# Record of estimated Vickers hardness, elastic constant C11 and elastic constant C12 for crystals that contain arsenic

This entry records the estimated Vickers hardness, elastic constant C11 and elastic constant C12 of 13 crystals that contain arsenic. The values came from PBE calculations run in the unnamed code.

| crystal | estimated Vickers hardness (GPa) | C11 (GPa) | C12 (GPa) |
|---|---|---|---|
| Al6As3P2N (P31m) | 7.0 | 151.35 | 56.3 |
| AlGa2AsP2 (P3m1) | 7.0 | 143.36 | 43.0 |
| Ga3As2P (I-4m2) | 6.6 | 132.08 | 20.6 |
| GaAlAs2 (R3m) | 6.1 | 125.06 | 37.6 |
| InBAsP (P-4m2) | 6.1 | 132.82 | 52.2 |
| Ga3SbAs2 (I-4m2) | 5.3 | 106.02 | 19.1 |
| AlGaSbAs (R3m) | 5.1 | 106.16 | 32.0 |
| Ga2SbAs (R3m) | 4.9 | 97.85 | 29.7 |
| In3AsN2 (I-4m2) | 4.2 | 123.25 | 66.8 |
| In3BAs2P2 (R3m) | 4.2 | 90.41 | 46.3 |
| In2SbAs (R3m) | 3.2 | 72.72 | 27.5 |
| In3Sb2As (I-4m2) | 3.1 | 71.42 | 18.1 |
| Ga2InAs2N (P3m1) | 2.4 | 75.63 | 66.4 |

Although the elastic constant C11 was almost equal for GaAlAs2 and In3AsN2 (125.06 GPa, 123.25 GPa), the estimated Vickers hardness was 6.1 GPa for GaAlAs2 and 4.2 GPa for In3AsN2. In most cases, a crystal with a higher elastic constant C11 also showed a higher estimated Vickers hardness. In3AsN2 and Ga3SbAs2 were one exception. Although In3AsN2 had the higher elastic constant C11 (123.25 GPa, against 106.02 GPa for Ga3SbAs2), its estimated Vickers hardness of 4.2 GPa was lower than the 5.3 GPa of Ga3SbAs2. The 6 crystals that contain indium had a mean estimated Vickers hardness of 3.9 GPa. The others had a mean of 6.0 GPa.